## Calculated lattice parameter a, Young's modulus and lattice parameter b for crystals of space group P2/m that contain germanium

In this example, SevenNet 0.13.0 and SevenNet-0 were used to calculate the lattice parameter a, Young's modulus and lattice parameter b for 9 crystals of space group P2/m that contain germanium, and the results are collected in the table below.

```
crystal      a (Å)  Young's modulus (GPa)  b (Å)
Li2CoGeO4   5.1279                  110.0   2.93
SiGe2SnO8   4.4758                  298.1   2.95
Hf2SiGeO8   4.6120                  293.7   3.03
WGe2SnO8    4.6591                  215.4   3.07
ZrGe2SnO8   4.6912                  250.4   3.08
Hf2GeSnO8   4.7418                  236.4   3.16
Ge6SeS5     6.8224                   51.5   3.85
CaLuAl4Ge4  6.7764                   31.3   4.25
BaLuAl4Ge4  7.1509                   39.7   4.31
```

Next, compare lattice parameter a and Young's modulus. In this table, a larger lattice parameter a usually goes along with a lower Young's modulus. Exceptions do occur, such as ZrGe2SnO8 compared with WGe2SnO8. With 4.6912 Å against 4.6591 Å, ZrGe2SnO8 has the larger lattice parameter a, but its Young's modulus (250.4 GPa) is higher than that of WGe2SnO8 (215.4 GPa). Of the crystals listed, 6 contain oxygen. Their mean lattice parameter a is 4.7180 Å, while the others have a mean of 6.9166 Å.